For 14 crystals that contain arsenic, the mean nearest-neighbour distance and formation energy were calculated with optB86b-vdW, using VASP, and the results are collected in the following table. The column with the mean atomic mass requires no calculation, since it is determined by the formula alone.

| crystal | mean nearest-neighbour distance (Å) | formation energy (eV/atom) | mean atomic mass (u) |
|---|---|---|---|
| AsPTe3 (C2/m) | 2.80 | 0.071 | 98 |
| WAsBr (P-6m2) | 2.61 | 0.034 | 113 |
| GePbAs2 (I-42d) | 2.60 | 0.106 | 107 |
| GeSnAs2 (I-42d) | 2.59 | 0.126 | 85 |
| TaCd2SbAs4 (Pmm2) | 2.57 | 0.123 | 103 |
| AlGaSbAs (R3m) | 2.53 | -0.212 | 73 |
| RbWAs2F (P4/mmm) | 2.53 | -0.510 | 88 |
| ReAsF (P-6m2) | 2.49 | -0.181 | 93 |
| GaAs (zinc blende) | 2.47 | -0.315 | 72 |
| AlCo2Ag2As (P3m1) | 2.42 | 0.059 | 73 |
| AlNi5As (P4/mmm) | 2.38 | -0.375 | 56 |
| CdSiAsP (I2_12_12_1) | 2.38 | -0.129 | 62 |
| ZnSiAsP (I2_12_12_1) | 2.33 | -0.229 | 50 |
| B2AsP (Cm) | 1.99 | -0.205 | 32 |

The mean nearest-neighbour distance ranges from 1.99 Å for B2AsP to 2.80 Å for AsPTe3. In general, a larger mean nearest-neighbour distance goes together with a higher mean atomic mass. AsPTe3 and GePbAs2 form an exception: with mean nearest-neighbour distance values of 2.80 Å and 2.60 Å, the mean atomic mass of AsPTe3 (98 u) is lower than that of GePbAs2 (107 u).